Crystals of two elements: calculated net spin moments per atom

The table lists the net spin moments per atom of 7 crystals of two elements, calculated with MS-PBEl in VASP. All structures used here were relaxed beforehand with PBEsol. No calculation enters the mean atomic mass, which is fixed by the chemical formula.

```
crystal    structure  net moment per atom (μB)  mean atomic mass (u)
Al3Fe5          Cmmm                     0.136                  45.0
MnGe2         I4/mcm                     0.590                  66.7
Mn2C          I4/mcm                     0.706                  40.6
Mn3Sn       P6_3/mmc                     1.319                  70.9
Co4Ni           C2/m                     1.558                  58.9
Fe3Sn       P6_3/mmc                     1.771                  71.6
MnTe     zinc blende                     2.499                  91.3
```

A higher mean atomic mass is, in most cases, accompanied by a larger net spin moment per atom. The trend does not hold for Al3Fe5 and Mn2C. Although the mean atomic mass of Al3Fe5 is higher (45.0 u compared with 40.6 u), its net spin moment per atom is smaller, at 0.136 μB against 0.706 μB. MnTe has the largest net spin moment per atom in the table, and Al3Fe5 has the smallest net spin moment per atom.